Computed Grüneisen parameter, lattice parameter a, elastic constant C33 and elastic constant C11 for crystals of space group I4/mmm that contain nickel

For each of 9 crystals of space group I4/mmm that contain nickel, the table gives the Grüneisen parameter, lattice parameter a, elastic constant C33 and elastic constant C11, computed with PET-OMAD-S using the UPET code.

| crystal | Grüneisen parameter at 300 K | a (Å) | C33 (GPa) | C11 (GPa) |
|---|---|---|---|---|
| CaNi2As2 | 2.4 | 4.038 | 135.03 | 170.71 |
| CaNi2Ge2 | 2.2 | 4.027 | 142.74 | 161.44 |
| LaNi2Si2 | 1.8 | 3.991 | 150.57 | 205.25 |
| NiCuSn | 2.0 | 3.644 | 181.38 | 163.76 |
| CaNi2P2 | 1.8 | 3.864 | 217.48 | 237.02 |
| LaNi2B2C | 2.2 | 3.723 | 251.81 | 255.96 |
| LiNi2P2 | 1.7 | 3.728 | 260.58 | 198.97 |
| NbNi3 | 2.1 | 3.594 | 315.83 | 305.62 |
| TaNi3 | 2.0 | 3.590 | 335.60 | 325.92 |

- The elastic constant C33 spans the range from 135.03 GPa for CaNi2As2 to 335.60 GPa for TaNi3.
- On the whole, crystals with a higher elastic constant C33 have a smaller lattice parameter a, though the rule is not strict.
- One pair that breaks the pattern is LiNi2P2 and NiCuSn. Although LiNi2P2 has a higher elastic constant C33 (260.58 GPa, compared with 181.38 GPa for NiCuSn), its lattice parameter a is larger (3.728 Å, compared with 3.644 Å).
- Those 3 crystals that contain calcium come out at 165.08 GPa for the mean elastic constant C33, and the remaining crystals at 249.29 GPa.